## Crystals of space group P3m1: calculated volume per atom and formation energy

The table below lists the volume per atom and formation energy of 17 crystals of space group P3m1. I calculated all values with SevenNet-0 in SevenNet.

| crystal | volume per atom (Å³) | formation energy (eV/atom) |
|---|---|---|
| LaGdO3 | 15.550 | -3.458 |
| Ga2InN3 | 13.133 | -0.253 |
| GaInAsP | 24.931 | -0.292 |
| Hf3CrMo2N6 | 10.661 | -0.946 |
| MgZn3O4 | 12.362 | -1.767 |
| In4Ni5Cu3 | 14.251 | -0.034 |
| Al3Ga5Sb3As2N3 | 20.580 | -0.110 |
| Al2In4Sb5P | 32.444 | -0.123 |
| Cd4TeSe3 | 31.464 | -0.585 |
| Ni3PtTe3Se | 18.713 | -0.192 |
| Mg2ZnCdTe4 | 33.714 | -0.689 |
| Co7Ag2Sn2Bi | 14.583 | 0.290 |
| CdSiSbN | 20.999 | 0.054 |
| BaGa4Sn | 24.985 | -0.314 |
| Ga2InP3 | 22.623 | -0.327 |
| Ga2InAs3 | 25.726 | -0.289 |
| Si5C | 16.358 | 0.239 |

Knowing the volume per atom of a crystal in this table tells me little about its formation energy.